### Films with (11-20) faces that contain copper and their calculated surface energy and mean nearest-neighbour distance

For 7 films with (11-20) faces that contain copper, the surface energy and mean nearest-neighbour distance given below were obtained from SevenNet-l3i5 calculations performed in SevenNet 0.13.0.

| crystal | crystal structure | film | surface energy (J/m²) | mean nearest-neighbour distance (Å) |
|---|---|---|---|---|
| CrCuS2(11-20) | R3m | 5.2 Å | 0.522 | 2.26 |
| Co6Cu(11-20) | R-3m | 3.7 Å | 2.299 | 2.32 |
| Cu(11-20) | hcp | 5.1 Å | 1.553 | 2.46 |
| NiCu(11-20) | WC type | 7.4 Å | 1.921 | 2.44 |
| GaInCu2O4(11-20) | P-3m1 | 4.7 Å | 0.742 | 1.88 |
| CuAuSn2(11-20) | P-3m1 | 6.3 Å | 0.582 | 2.68 |
| Al3CoCu(11-20) | P3m1 | 4.0 Å | 1.545 | 2.42 |

The surface energy shows no systematic dependence on the mean nearest-neighbour distance among these crystals. With 2.299 J/m², Co6Cu(11-20) shows the highest surface energy of the crystals listed, whereas CrCuS2(11-20) shows the lowest surface energy, 0.522 J/m².